The transverse speed of sound, minimum optical phonon frequency and shear modulus given here for 17 crystals that contain gallium were obtained by calculation, with SevenNet-0 as the method and SevenNet 0.13.0 as the code. The mean atomic mass is taken from the chemical formula and does not depend on the calculations.

```
crystal      structure  transverse speed of sound (km/s)  min. optical phonon at Γ (cm⁻¹)  shear modulus (GPa)  mean atomic mass (u)
Ga2O3             R-3c                              3.51                           135.91                 76.4                    37
Ga3InSb2As2         Pm                              1.80                            42.53                 17.0                    90
GaIn3H12          R-3m                              2.27                            42.25                 14.9                    27
Al4GaB3As8          Cm                              2.71                            67.23                 31.3                    51
AlGa2Cu3O6        C2/m                              3.06                            62.99                 53.6                    38
La2AlGaO6          R-3                              3.39                            32.18                 76.9                    47
Ga5InSb3As3         Cm                              1.86                            46.04                 18.2                    88
Y3Sc2GaN6           Cm                              3.86                            47.34                 80.7                    43
LiGa2           P6/mmm                              1.41                            68.55                  9.5                    49
Ga7As2P5           R3m                              2.57                            32.98                 28.9                    57
GaIn2Cu3Se6      P-4m2                              1.72                            31.34                 16.2                    80
AlGaPN            Pmm2                              3.10                           135.32                 36.0                    35
GaIn6As7           R3m                              1.83                            21.71                 17.7                    92
AlGaCu2O4         Pnnm                              3.22                            51.85                 57.5                    36
GaIn4As5          Imm2                              1.87                            44.85                 18.5                    90
LuGaIn2         P4/mmm                              1.13                            55.53                 11.1                   119
GdY3Ga4O12          Pm                              3.31                            81.75                 71.2                    45
```

Of the crystals in the table, Y3Sc2GaN6 has the highest transverse speed of sound, at 3.86 km/s, and LuGaIn2 the lowest transverse speed of sound, at 1.13 km/s. In general, a higher shear modulus goes along with a higher transverse speed of sound in these crystals, with some exceptions. Not every pair fits the tendency. The shear modulus of GaIn6As7 (17.7 GPa) is higher than that of GaIn3H12 (14.9 GPa), but the transverse speed of sound of GaIn6As7, 1.83 km/s, is lower than the 2.27 km/s found for GaIn3H12. The 7 crystals that contain indium have a mean transverse speed of sound of 1.78 km/s, while the remaining crystals average 3.01 km/s. Some of these crystals exist only on paper, and calculations like these cannot show whether all of them can be made.